The table lists the Fermi velocity and c-axis product of resistivity and mean free path of 11 crystals of two elements, calculated with PBEsol in VASP 6.6.1.

| crystal | structure | mean Fermi velocity (×10⁵ m/s) | c-axis product of resistivity and mean free path (×10⁻¹⁶ Ω m²) |
|---|---|---|---|
| AlIn3 | I4/mmm | 12.2 | 6.8 |
| TiIn2 | I4/mmm | 3.8 | 28.4 |
| MnPt | P4/mmm | 5.0 | 6.6 |
| Co3Cu | P-6m2 | 2.8 | 8.7 |
| PtRu | WC type | 3.7 | 4.9 |
| AlFe | CsCl type | 3.2 | 6.0 |
| Nb2Si | CdI2 type | 5.7 | 13.4 |
| SiSn | I-4m2 | 12.5 | 7.9 |
| MoP | WC type | 6.3 | 9.0 |
| NbB2 | P6/mmm | 8.4 | 5.8 |
| TiCo3 | I4/mmm | 2.1 | 7.3 |

No clear relation between Fermi velocity and c-axis product of resistivity and mean free path is apparent in this table. The Fermi velocity of SiSn, 12.5 ×10⁵ m/s, is the highest Fermi velocity in the set. At the other end lies TiCo3, with 2.1 ×10⁵ m/s.